# Table of distance to the site's neighbours and change in volume per atom for point defects in crystals that contain nickel

For each of 19 point defects in crystals that contain nickel, the table gives the distance to the site's neighbours and change in volume per atom as calculated with CHGNet 0.3.0 in the chgnet package.

| crystal | crystal structure | defect | mean distance to neighbours (Å) | change in volume (%) |
|---|---|---|---|---|
| NiCu | CsCl type | 6.25% Ge | 2.41 | 0.702 |
| NiCu2 | fluorite | Ga-doped, cell of 24 atoms | 2.36 | 0.213 |
| NiIrAs | P4/nmm | 12.5% Cu | 2.60 | 2.814 |
| CoNiSi | half-Heusler | Fe-doped, cell of 24 atoms | 2.31 | 0.206 |
| FeNiPt | P3m1 | 11.1% Ga | 2.64 | −0.293 |
| AlNi | R-3m | 6.25% Co | 2.61 | −0.060 |
| FeNi | P4/mmm | 12.5% Cu | 2.53 | 0.622 |
| K2NiO2 | I4/mmm | Sr-doped, −1% biaxial strain in the (001) plane, cell of 25 atoms | 2.53 | −1.117 |
| Fe2NiPd | P4/mmm | 12.5% Co | 2.61 | 0.082 |
| Ni3Sn2S2 | R-3m | 12.5% As | 2.69 | −2.197 |
| Ni3Pd | Cu3Au type | 16.7% Au | 2.65 | 9.227 |
| Ni2B | I4/mcm | 12.5% S | 2.27 | 4.133 |
| NiRuMo6 | Pm-3 | Al-doped, cell of 32 atoms | 2.80 | 0.688 |
| NiAg2O2 | R-3m | 7.14% N | 2.00 | 0.034 |
| NiO | R-3m | Fe-doped, cell of 28 atoms | 2.13 | 0.877 |
| MnNi | CsCl type | 25% Pt | 2.58 | 6.256 |
| HfNi2Si2 | I4/mmm | Ta-doped, cell of 45 atoms | 2.96 | −0.397 |
| Ni3S4 | Fd-3m | 8.33% Ga | 2.42 | 2.269 |
| CoNiPt2Si4 | Pm | 25% Ag, +0.5% biaxial strain in the (001) plane | 2.70 | 2.412 |

Sorting by distance to the site's neighbours does not bring the values of change in volume per atom into any recognizable order. The change in volume per atom is largest for Ni3Pd with 16.7% Au and smallest for Ni3Sn2S2 with 12.5% As, at 9.227 % and −2.197 % respectively.